The table collects the calculated lattice parameter a and effective electron mass of 14 crystals of space group P2 that contain oxygen, obtained with PBEsol as implemented in VASP.

```
crystal      a (Å)  electron mass (mₑ)
Ge3SnO8      4.444               0.199
SiGe3O8      4.265               0.267
K5NaSb2O8    5.651               0.416
SiGeSnO6     5.365               0.495
Li6SbAsO8    5.006               0.598
Zr2Si3GeO12  5.598               1.012
LuYTa2O8     5.065               1.753
MgCdMo2O8    4.853               1.767
ScNb2InO8    4.836               1.809
YTaNbInO8    4.992               1.857
V2GaInO8     4.586               1.905
AuW2SbO8     5.106               1.947
AlCuW2O8     4.546               2.199
ZrHfTiSnO8   5.540               2.916
```

The effective electron mass and the lattice parameter a do not appear to be related in any systematic way here. The lattice parameter a is largest for K5NaSb2O8 (5.651 Å) and smallest for SiGe3O8 (4.265 Å).